The following table lists 7 crystals of three elements together with their minimum direct gaps, values that were obtained from LDA calculations carried out in SIESTA. Before these calculations were carried out, the crystal structures had been relaxed with a different method, PBE. Whereas the other quantities were calculated, the mean atomic mass is obtained directly from the formula of each crystal.

| crystal | structure | mean atomic mass (u) | minimum direct gap (eV) |
|---|---|---|---|
| Y3AlN4 | R-3m | 44 | 1.1 |
| Ga3AlN4 | C2/m | 37 | 1.1 |
| NbNO | P2_1/c | 41 | 1.7 |
| ScGaN2 | P3m1 | 36 | 2.3 |
| LiTaO3 | R-3c | 47 | 3.1 |
| ZrHf3O8 | Cmmm | 63 | 3.5 |
| Ba2HfO4 | I4/mmm | 74 | 3.5 |

- Looking across the table, the mean atomic mass is mostly higher where the minimum direct gap is larger, even if this does not hold for every pair of crystals.
- ScGaN2 runs against this tendency: its minimum direct gap of 2.3 eV is larger than that of Y3AlN4 (1.1 eV), yet its mean atomic mass, 36 u, is lower than the 44 u found for Y3AlN4.
- For the 4 crystals that contain nitrogen, the minimum direct gap averages 1.6 eV, whereas for the remaining crystals it averages 3.4 eV.